Results for crystals that contain magnesium: densities of states near the Fermi level

The table lists the densities of states near the Fermi level of 6 crystals that contain magnesium, calculated with PBEsol in GPAW. A relaxation with r2SCAN precedes these calculations and supplies the crystal structures. The calculations do not produce the mean atomic mass. It comes directly from the chemical formula.

| crystal | structure | DOS within 0.2 eV of the Fermi level (states/eV per atom) | mean atomic mass (u) |
|---|---|---|---|
| MgGaAu | P-62m | 0.3 | 97 |
| Mg2PtSn | P6_3/mmc | 0.2 | 91 |
| MgBe4Au3 | R3 | 0.2 | 81 |
| MgCuSb | half-Heusler | 0.2 | 70 |
| Mg2SbBr | R-3m | 0.1 | 63 |
| Mg3WS6 | Fm-3m | 0.5 | 45 |

Of all entries, Mg3WS6 reaches the highest density of states near the Fermi level (0.5 states/eV per atom), while Mg2SbBr shows the lowest (0.1 states/eV per atom). The mean atomic mass does not follow the density of states near the Fermi level in any clear way here.